Table: surface energy and ionisation energy for films with (110) faces that contain selenium

The following table gives the surface energy and ionisation energy of 8 films with (110) faces that contain selenium. Every value in it was calculated with PBEsol in GPAW.

```
crystal       crystal structure    film  surface energy (J/m²)  ionisation energy (eV)
GaAgSe2(110)              I-42d   6.3 Å                  0.339                   5.762
Cd3SeS2(110)             Cmc2_1  18.8 Å                  0.358                   5.907
SrSe(110)             rock salt  11.0 Å                  0.804                   4.038
Pb2SeS(110)              P4/mmm   6.0 Å                  0.181                   4.376
MgZnSe2(110)              I-42d   8.2 Å                  0.449                   6.021
ZnSe(110)           zinc blende  10.0 Å                  0.426                   5.657
Cd2TeSe(110)             Pmn2_1   8.0 Å                  0.532                   5.442
GaCuSe2(110)              I-42d   4.0 Å                  0.372                   5.611
```

I find the highest surface energy for SrSe(110), at 0.804 J/m², and the lowest for Pb2SeS(110), at 0.181 J/m². I can make out no clear relation between surface energy and ionisation energy in this table.